**Crystals of space group P-43m that contain arsenic: band gap, lattice parameter a and density**

For 10 crystals of space group P-43m that contain arsenic, the band gap, lattice parameter a and density were calculated with LAK in VASP. The results are listed in the table below. The mean atomic mass follows from the formula of each crystal and therefore does not depend on the calculations.

```
crystal,mean atomic mass (u),band gap (eV),a (Å),density (g/cm³)
Al4AsP3,34,2.06,5.55,2.67
Al4As3P,45,2.10,5.67,3.31
Al3AsN4,26,0.00,4.56,3.72
Al4SbAs3,57,1.42,5.87,3.74
Al4Sb3As,69,1.23,6.13,3.94
Al3InAs4,62,2.09,5.85,4.11
AlIn3As4,84,0.81,6.09,4.93
In4As3P,89,0.49,6.15,5.10
In4SbAs3,101,0.00,6.33,5.27
In4As3N,87,0.00,5.92,5.59
```

Of the crystals listed, In4SbAs3 has the largest lattice parameter a, 6.33 Å, and Al3AsN4 has the smallest, 4.56 Å. As a rule, a higher mean atomic mass goes with a larger lattice parameter a, though not in every case. Compare In4As3N (mean atomic mass 87 u, lattice parameter a 5.92 Å) with Al4Sb3As (mean atomic mass 69 u, lattice parameter a 6.13 Å). The mean atomic mass is higher for In4As3N, but the lattice parameter a is smaller, contrary to the tendency. The 5 crystals that contain indium have a mean lattice parameter a of 6.07 Å. For the others the mean is 5.56 Å.